We look at 11 crystals that contain oxygen. Their minimum direct gap, formation energy and volume per atom were calculated with PBE. The code was SIESTA.

```
crystal,minimum direct gap (eV),formation energy (eV/atom),volume per atom (Å³)
Sc2ZrO5 (Cmc2_1),4.399,-3.5883,13.796
LuScO3 (P3m1),3.888,-3.5141,12.216
Zr3HfO8 (I-42m),4.114,-3.4849,11.539
ZrHfTi2O8 (Pm),3.422,-3.2006,18.795
BaZr2PbO6 (Cmmm),3.370,-3.0500,14.829
HfSnO4 (P-4m2),1.556,-2.4679,11.835
Ba2VBiO6 (I4/m),1.220,-2.3948,15.272
ZrSn3O8 (I-42m),1.475,-1.9436,11.965
Sr2Ca2Sb2O (Imm2),1.142,-1.6946,28.777
K2MgO2 (Immm),1.130,-1.6206,18.860
SnO2 (P3_221),1.622,-1.1821,17.501
```

Crystals with a higher formation energy mostly have a smaller minimum direct gap. Compare SnO2 with Ba2VBiO6. SnO2 has the higher formation energy: -1.1821 eV/atom against -2.3948 eV/atom. Its minimum direct gap is larger, though: 1.622 eV against 1.220 eV. The mean formation energy is -1.8645 eV/atom for the 3 crystals that contain tin, and -2.8185 eV/atom for the others. The highest formation energy in the table belongs to SnO2. The lowest belongs to Sc2ZrO5.

Keep in mind that some of these crystals exist only on paper. The calculations do not show which ones can be made.